This table gives calculated values of the band gap and electron affinity for 14 films that contain calcium, with every calculation done in SIESTA at the PBE level. Before these calculations, the structures of the crystals had been relaxed with a different method, PBEsol.

| crystal | crystal structure | film | band gap (eV) | electron affinity (eV) |
|---|---|---|---|---|
| CaMgSi(010) | Pnma | 8.8 Å | 0.3 | 2.514 |
| CaAl2Si2(11-20) | P-3m1 | 8.3 Å | 0.4 | 3.256 |
| Ca2Sb(100) | I4/mmm | 4.7 Å | 0.4 | 1.216 |
| Sr2Ca2SiGe(100) | Pmn2_1 | 9.8 Å | 0.5 | 1.521 |
| SrCaSi(010) | Pnma | 9.8 Å | 0.6 | 1.404 |
| Ca4Sb2Se(11-20) | P-6m2 | 7.4 Å | 0.8 | 2.476 |
| Ca3BN3(110) | P4/mmm | 12.5 Å | 0.9 | 1.396 |
| Ca3AsN(001) | Pnma | 13.3 Å | 0.9 | 0.329 |
| Ca2NCl(11-20) | R-3m | 9.0 Å | 1.3 | 0.932 |
| CaMg2Sb2(0001) | P-3m1 | 7.5 Å | 1.5 | 2.211 |
| CaMgO2(10-10) | R-3m | 4.6 Å | 1.9 | 1.136 |
| Ca3CdO4(110) | P4/mmm | 7.1 Å | 2.0 | 1.737 |
| SrCaTi2O6(100) | I-42m | 8.1 Å | 2.5 | 3.489 |
| CaMoO4(001) | I4_1/a | 5.7 Å | 3.5 | 3.560 |

At 3.560 eV, the electron affinity of CaMoO4(001) is the largest in the table, whereas Ca3AsN(001) has the smallest electron affinity, with 0.329 eV. In this table, the electron affinity and the band gap do not seem to be related in any clear way. Among the 3 crystals that contain nitrogen, the electron affinity averages 0.886 eV, whereas the other crystals average 2.229 eV.